For 12 crystals that contain lead, the band gaps given below were obtained from r2SCAN calculations performed in the unnamed code. The column for mean atomic mass is derived from the formula and does not depend on the calculations.

| crystal | mean atomic mass (u) | band gap (eV) |
|---|---|---|
| PbTe (I4/mmm) | 167.40 | 1.06 |
| PbI2 (P3m1) | 153.67 | 2.77 |
| Pb2TeSe (R-3m) | 155.24 | 0.88 |
| PbSe (Cmcm) | 143.09 | 1.30 |
| PbTe (Pnma) | 167.40 | 1.11 |
| PbO2 (P4_2/nmc) | 79.73 | 0.00 |
| PbS (P1) | 119.63 | 1.41 |
| PbSe (wurtzite) | 143.09 | 1.48 |
| CaPb3 (Cu3Au type) | 165.42 | 0.00 |
| PbI2 (R-3m) | 153.67 | 2.78 |
| PbI2 (P6_3mc) | 153.67 | 2.78 |
| PbSe (P4/mmm) | 143.09 | 0.00 |

Although the mean atomic mass of Pb2TeSe (155.24 u) is close to that of PbI2 (R-3m) (153.67 u), the band gap is 0.88 eV for Pb2TeSe and 2.78 eV for PbI2 (R-3m). No clear relation between mean atomic mass and band gap is apparent in this table. For the 3 crystals that contain iodine, the band gap averages 2.78 eV. The other crystals average 0.80 eV.